Computed outward shift of the neighbours and maximum shift of a host atom for point defects in crystals that contain indium

Listed below are the outward shift of the neighbours and maximum shift of a host atom of 9 point defects in crystals that contain indium, as calculated in UPET 0.3.1 with PET-OMat-S.

| crystal | crystal structure | defect | mean outward shift of neighbours (Å) | max. shift of a host atom (Å) |
|---|---|---|---|---|
| Al3InN4 | P3m1 | Al vacancy (site 2 of 3), cell of 31 atoms | 0.230 | 0.236 |
| ZnAlInO4 | Imma | Zn-on-Al antisite, cell of 28 atoms | 0.143 | 0.166 |
| Sc2InN3 | P-3m1 | In-on-Sc antisite (site 3 of 3), cell of 48 atoms | 0.051 | 0.058 |
| AlIn2AsP2 | P3m1 | Al-on-As antisite, cell of 24 atoms | 0.031 | 0.089 |
| InAg9AuSn | P4mm | Au-on-Ag antisite (next to 8 Ag, 2 Au and 2 Sn), cell of 24 atoms | -0.001 | 0.031 |
| AlGaIn2As4 | Pmm2 | As-on-In antisite, cell of 32 atoms | -0.019 | 0.037 |
| AlInAsP | P3m1 | P vacancy, cell of 35 atoms | -0.057 | 0.930 |
| GaInSb2 | P-4m2 | Ga-on-In antisite, cell of 32 atoms | -0.128 | 0.128 |
| GaIn4As5 | R3m | In vacancy (site 2 of 4), cell of 29 atoms | -0.284 | 0.358 |

The outward shift of the neighbours does not appear to follow the maximum shift of a host atom in any consistent way across this set of crystals.